# Calculated density of states near the Fermi level, work function and surface energy for films that contain thorium

Listed below are 7 films that contain thorium together with their density of states near the Fermi level, work function and surface energy, each obtained from an r2SCAN calculation in VASP 6.6.1.

| crystal | crystal structure | film | DOS within 0.2 eV of the Fermi level (states/eV per atom) | work function (eV) | surface energy (J/m²) |
|---|---|---|---|---|---|
| ThReB4(010) | Cmmm | 9.5 Å | 0.37 | 3.118 | 2.4 |
| ThCu2Si2(100) | I4/mmm | 8.2 Å | 0.44 | 4.059 | 1.7 |
| Th3Ge2(101) | P4/mbm | 7.3 Å | 0.84 | 3.233 | 1.5 |
| Th2Al(101) | I4/mcm | 9.0 Å | 1.10 | 3.192 | 1.3 |
| ThGaSi(100) | I-4m2 | 8.3 Å | 0.57 | 3.878 | 1.2 |
| Th3LaZn2(110) | Fmm2 | 7.3 Å | 1.04 | 3.106 | 1.1 |
| ThPb(11-20) | R-3m | 7.0 Å | 0.95 | 3.168 | 0.9 |

At 1.10 states/eV per atom, the density of states near the Fermi level of Th2Al(101) exceeds that of every other entry, and at 0.37 states/eV per atom, the density of states near the Fermi level of ThReB4(010) is below all the rest. Crystals with a higher surface energy tend, on the whole, to have a lower density of states near the Fermi level. One departure from the trend involves Th2Al(101) and ThPb(11-20). The surface energy is 1.3 J/m² for Th2Al(101) and 0.9 J/m² for ThPb(11-20), whereas the density of states near the Fermi level is 1.10 states/eV per atom and 0.95 states/eV per atom respectively, so the density of states near the Fermi level of Th2Al(101) is higher despite its higher surface energy.